The table below lists the defect formation energy and density of states near the Fermi level of 9 scandium vacancies, all of which I calculated with r2SCAN in the unnamed code.

| crystal | crystal structure | defect | defect formation energy (eV) | DOS within 0.4 eV of the Fermi level (states/eV per atom) |
|---|---|---|---|---|
| Sc8Se | P-62m | Sc vacancy (12-fold site), cell of 26 atoms | 1.5 | 1.084 |
| Sc7P3 | P6_3mc | Sc vacancy (site 1 of 3), cell of 39 atoms | 2.7 | 0.877 |
| Y3ScCu4 | Im-3m | Sc vacancy, cell of 31 atoms | 2.0 | 0.677 |
| ScNbB2 | Pmn2_1 | Sc vacancy, cell of 31 atoms | 4.0 | 0.496 |
| YScCo4B4 | P4/mmm | Sc vacancy, cell of 39 atoms | 4.8 | 0.394 |
| ScN | rock salt | Sc vacancy, cell of 53 atoms | 10.2 | 0.180 |
| Sc5N4 | R-3m | Sc vacancy (site 3 of 3), cell of 35 atoms | 1.6 | 0.174 |
| Sc3TiN4 | Pm-3m | Sc vacancy, cell of 31 atoms | 6.5 | 0.106 |
| Sc5PN4 | R-3m | Sc vacancy (site 3 of 3), cell of 29 atoms | 6.7 | 0.100 |

In general I found that a higher density of states near the Fermi level goes together with a lower defect formation energy, but not in every case. I noticed at least one case that does not fit. With 0.496 states/eV per atom, the density of states near the Fermi level of the Sc vacancy in ScNbB2 is higher than the 0.174 states/eV per atom of the Sc vacancy in Sc5N4, but the defect formation energy of the Sc vacancy in ScNbB2 is higher, at 4.0 eV against 1.6 eV. The Sc vacancy in ScN and the Sc vacancy in Sc3TiN4 also do not follow the pattern. With 0.180 states/eV per atom, the Sc vacancy in ScN has the higher density of states near the Fermi level of the two (the Sc vacancy in Sc3TiN4 has 0.106 states/eV per atom), but its defect formation energy is higher: 10.2 eV for the Sc vacancy in ScN and 6.5 eV for the Sc vacancy in Sc3TiN4. At the top of the range for defect formation energy is the Sc vacancy in ScN with 10.2 eV, and at the bottom is the Sc vacancy in Sc8Se with 1.5 eV. For the 4 crystals that contain nitrogen, I got a mean defect formation energy of 6.2 eV, compared with 3.0 eV for all other crystals in the table.